**The defect formation energy and outward shift of the neighbours of point defects in crystals that contain molybdenum, as calculated**

Here are 14 point defects in crystals that contain molybdenum with their defect formation energy and outward shift of the neighbours, calculated with PBE+D3(BJ) using the unnamed plane-wave code.

\begin{tabular}{lrrrr}
\hline
crystal & crystal structure & defect & defect formation energy (eV) & mean outward shift of neighbours (Å) \\
\hline
Mo4SeS7 & P3m1 & Mo vacancy (site 3 of 4), cell of 47 atoms & 5.767 & -0.1 \\
Mo2Te2SeS & P3m1 & Te vacancy (site 2 of 2), cell of 23 atoms & 2.534 & 0.0 \\
WMoSe2S2 & P-6m2 & S vacancy, cell of 23 atoms & 3.737 & 0.0 \\
ReMo3S8 & Imm2 & Mo vacancy (site 1 of 2), cell of 23 atoms & 6.271 & 0.0 \\
MoS2 & P6\_3/mmc & S vacancy, +0.75\% biaxial strain in the (0001) plane, cell of 23 atoms & 1.895 & 0.0 \\
TaMo3Se2S6 & Pm & S vacancy (site 5 of 6), cell of 23 atoms & 3.594 & 0.0 \\
TaMoSe4 & P-6m2 & Ta vacancy, cell of 23 atoms & 3.987 & 0.0 \\
MoTe2 & P2\_1/m & Mo vacancy (site 1 of 2), cell of 23 atoms & 2.171 & 0.0 \\
WMoS4 & P-3m1 & S-on-W antisite, cell of 48 atoms & 5.701 & 0.0 \\
NbMoS4 & P-6m2 & Mo vacancy, −1.2\% biaxial strain in the (0001) plane, cell of 23 atoms & 6.902 & 0.0 \\
NbMoSe4 & Cm & Nb-on-Mo antisite, cell of 36 atoms & -0.589 & 0.0 \\
Mo2SeS3 & P3m1 & S-on-Mo antisite (next to 6 S), cell of 24 atoms & 6.185 & 0.0 \\
TaMoS4 & P-6m2 & Mo vacancy, cell of 23 atoms & 6.848 & 0.0 \\
NbW2MoS8 & Pmm2 & S-on-W antisite (site 1 of 2), cell of 24 atoms & 4.575 & 0.1 \\
\hline
\end{tabular}

Between the outward shift of the neighbours and the defect formation energy there is no clear connection in these results. Looking at defect formation energy, the Mo vacancy in NbMoS4 comes out highest at 6.902 eV and the Nb-on-Mo antisite in NbMoSe4 lowest at -0.589 eV. The 11 crystals that contain sulfur have a mean defect formation energy of 4.910 eV, and the others one of 1.856 eV. The defects are neutral, and their energies are for atoms exchanged with the pure elements.